**Effective electron mass and lattice parameter c in a set of crystals of space group R-3c that contain oxygen**

The following table contains calculated values: the effective electron mass and lattice parameter c of 13 crystals of space group R-3c that contain oxygen, obtained with r2SCAN in the unnamed plane-wave code.

| crystal | electron mass (mₑ) | c (Å) |
|---|---|---|
| Cs6BrCl3O | 0.41 | 17.350 |
| Cs6Cl4O | 0.42 | 16.805 |
| Lu2O3 | 0.41 | 14.850 |
| LuInO3 | 0.31 | 14.807 |
| LuScO3 | 0.70 | 14.509 |
| LiBiO3 | 0.56 | 14.246 |
| LuYO3 | 0.49 | 14.228 |
| ScInO3 | 0.37 | 14.064 |
| NaBiO3 | 0.69 | 13.969 |
| TaAgO3 | 0.47 | 13.768 |
| GaInO3 | 0.21 | 13.169 |
| AlInO3 | 0.31 | 12.838 |
| ScAlO3 | 2.24 | 12.453 |

The largest lattice parameter c is found for Cs6BrCl3O and the smallest for ScAlO3. Sorting the crystals by lattice parameter c gives no recognizable order in the effective electron mass.